Collected here are the Poisson's ratio and degree of spin polarisation near the Fermi level of 15 crystals that contain cobalt, as obtained from PBE calculations in VASP 6.6.1.

| crystal | Poisson's ratio | degree of spin polarisation (%) |
|---|---|---|
| Co3PbC (Pm-3m) | 0.318 | 22.24 |
| CoGe (CsCl type) | 0.393 | 33.13 |
| TlCo3N (Pm-3m) | 0.310 | 41.67 |
| MgFeCo2 (Heusler) | 0.297 | 51.50 |
| CoAg (P4/nmm) | 0.336 | 56.40 |
| ZnCo3C (Pm-3m) | 0.281 | 57.57 |
| TiMnCo2 (Heusler) | 0.297 | 59.72 |
| CdFeCo2 (Heusler) | 0.368 | 60.15 |
| MnCoPd2 (Pmmm) | 0.306 | 63.48 |
| CoCu (P4/nmm) | 0.313 | 63.73 |
| MnGaCo2 (Heusler) | 0.303 | 67.91 |
| YCoO3 (cubic perovskite) | 0.367 | 72.27 |
| LiCo3C (Pm-3m) | 0.284 | 80.95 |
| MnCo (CsCl type) | 0.275 | 82.65 |
| KCoF3 (cubic perovskite) | 0.340 | 99.99 |

- Among these crystals, the highest Poisson's ratio belongs to CoGe (0.393) and the lowest Poisson's ratio to MnCo (0.275).
- Here, Poisson's ratio and degree of spin polarisation near the Fermi level vary without any clear connection between them.
- CoAg and KCoF3 have nearly the same Poisson's ratio, 0.336 and 0.340, but clearly different degree of spin polarisation near the Fermi level, 56.40 % and 99.99 %.
- Taken on their own, the 4 crystals that contain manganese give a mean Poisson's ratio of 0.295, against 0.328 for the rest.